Each row holds one of 8 films with (100) faces, together with its ionisation energy, electron affinity and minimum direct gap. The values come from LDA calculations run in Quantum ESPRESSO 7.5.

```
crystal         crystal structure             film  ionisation energy (eV)  electron affinity (eV)  minimum direct gap (eV)
ZnO(100)                 P4_2/mnm            8.3 Å                   5.890                     4.7                     1.16
ScIn3Te4(100)               I-42m            8.3 Å                   5.255                     4.7                     0.74
Ag2Se(100)                   Cmcm            6.8 Å                   5.407                     4.4                     1.13
Zn4CdSe5(100)               I-4m2            6.0 Å                   5.687                     4.1                     1.58
AlGaO3(100)                  C2/m           11.5 Å                   7.059                     3.8                     3.26
LiAgS(100)                   Cmcm            4.5 Å                   5.735                     3.5                     2.36
Sr2HfTiO6(100)               I4/m            8.3 Å                   6.464                     3.4                     3.07
SiSn(100)                    Pmma  4.1 Å, H-capped                   5.051                     3.3                     1.86
```

Across the table, a larger minimum direct gap is mostly found in crystals whose ionisation energy is higher. Against this tendency, ZnO(100) has a higher ionisation energy than SiSn(100) (5.890 eV against 5.051 eV) but a smaller minimum direct gap (1.16 eV against 1.86 eV). The 3 crystals that contain oxygen have a mean ionisation energy of 6.471 eV. For the others, the mean is 5.427 eV. Of all entries, AlGaO3(100) has the highest ionisation energy (7.059 eV) and SiSn(100) the lowest (5.051 eV).